Below are elastic constant C33, volume per atom and elastic constant C11 for 15 crystals of space group I4/mmm. They come from calculations with PET-OMAD-S, carried out in UPET.

```
crystal    C33 (GPa)  volume per atom (Å³)  C11 (GPa)
Ta2NbC3       605.34                 10.97      487.7
Ti2VC3        543.72                  9.49      465.0
Hf3BC2        485.80                 12.73      387.3
YAl2GaN4      477.82                 10.48      301.4
TaNi2         406.97                 12.77      264.8
Sc2GaC2       343.94                 13.41      253.9
NbPd3         301.16                 14.98      285.7
Pd8Mo         270.11                 14.51      317.5
Li2BC2        262.59                  9.54       26.6
Ta8W          223.38                 17.42      216.2
Zr4Sb4C       125.03                 29.87       88.0
MgPb2SeS2     110.28                 24.06       87.2
RbO2           81.67                 18.86       36.4
In             40.76                 25.81       36.9
Mg             37.49                 22.41       31.6
```

There is a tendency for elastic constant C33 and elastic constant C11 to go up together, with some exceptions. For TaNi2 and Pd8Mo the order is different: TaNi2 has the higher elastic constant C33 (406.97 GPa versus 270.11 GPa), while its elastic constant C11 (264.8 GPa) is lower than that of Pd8Mo (317.5 GPa).

Li2BC2 likewise does not follow the pattern when set beside MgPb2SeS2. With 262.59 GPa against 110.28 GPa, its elastic constant C33 is higher, while its elastic constant C11 is lower: 26.6 GPa for Li2BC2 and 87.2 GPa for MgPb2SeS2. Ta2NbC3 has the highest elastic constant C11 here, at 487.7 GPa, and Li2BC2 the lowest, at 26.6 GPa.